### Calculated volumes per atom of crystals of space group P-3m1 that contain carbon

PET-MAD-S 1.6 calculations in UPET give the volumes per atom of the 15 crystals of space group P-3m1 that contain carbon listed here. Mean atomic masses are taken from the formulas, not from the calculations.

| crystal | mean atomic mass (u) | volume per atom (Å³) |
|---|---|---|
| SiC2 | 17 | 9.008 |
| Ti2CN | 30 | 9.842 |
| Ti2VCN2 | 31 | 9.440 |
| Ti2NbCN2 | 38 | 10.174 |
| TiNbAlC | 45 | 14.227 |
| Zr3CN2 | 52 | 12.482 |
| Nb3Al2Mo3C4 | 56 | 12.977 |
| TaNbVC3 | 60 | 10.472 |
| TiTa2C3 | 74 | 10.800 |
| ZrTaWC3 | 82 | 11.404 |
| Hf3TiAl2C2 | 83 | 15.755 |
| ScTaInC | 88 | 16.810 |
| Hf6CN5 | 96 | 11.784 |
| Cs2PtC2 | 97 | 28.971 |
| Ta3C2 | 113 | 12.789 |

- Crystals with a larger volume per atom mostly have a higher mean atomic mass as well.
- One exception is TiNbAlC. Its volume per atom is larger than that of ZrTaWC3, 14.227 Å³ against 11.404 Å³, but its mean atomic mass is lower, 45 u against 82 u.
- Nb3Al2Mo3C4 and Ta3C2 have nearly the same volume per atom, 12.977 Å³ and 12.789 Å³, but clearly different mean atomic masses, 56 u and 113 u.
- Of all entries, Cs2PtC2 has the largest volume per atom (28.971 Å³) and SiC2 the smallest (9.008 Å³).